The table below gives net spin moments per atom for 17 crystals that contain chromium, calculated with LDA using Quantum ESPRESSO 7.5. The structures used here are not relaxed with the same method. They were relaxed earlier with PBE. The column with the mean atomic mass was not calculated. It is simply worked out from the chemical formula.

```
crystal     structure  mean atomic mass (u)  net moment per atom (μB)
NaLi2CrF6       Fm-3m                 20.29                     0.300
Ti2CrN3          Immm                 31.63                     0.314
CrMoB4           Immm                 31.86                     0.227
Cr2CN          P4/mmm                 32.50                     0.000
CrFeC2          P-6m2                 32.97                     0.484
ZnCr2O4        spinel                 33.34                     0.857
ZrTi2Cr2N5        R3m                 36.10                     0.000
VCrS4             I-4                 38.53                     0.500
Cr4AlCuS8       F-43m                 39.64                     0.855
ZnCr2S4        spinel                 42.52                     0.855
Ti4CrWN6         C2/m                 42.61                     0.174
NbCrCN            R3m                 42.73                     0.420
CrInO3         Pna2_1                 42.96                     0.600
TiCr3N           R-3m                 43.57                     0.004
HfTi2Cr2N5        R3m                 44.83                     0.406
Cr3SnN          Pm-3m                 57.74                     0.000
CrAuTe2         P-3m1                126.04                     0.000
```

The mean atomic mass is almost the same for Ti4CrWN6 (42.61 u) and CrInO3 (42.96 u), yet the net spin moment per atom differs clearly, 0.174 μB against 0.600 μB. Within this set, there is no clear link between mean atomic mass and net spin moment per atom. The mean net spin moment per atom is 0.737 μB among the 3 crystals that contain sulfur and 0.270 μB among the others.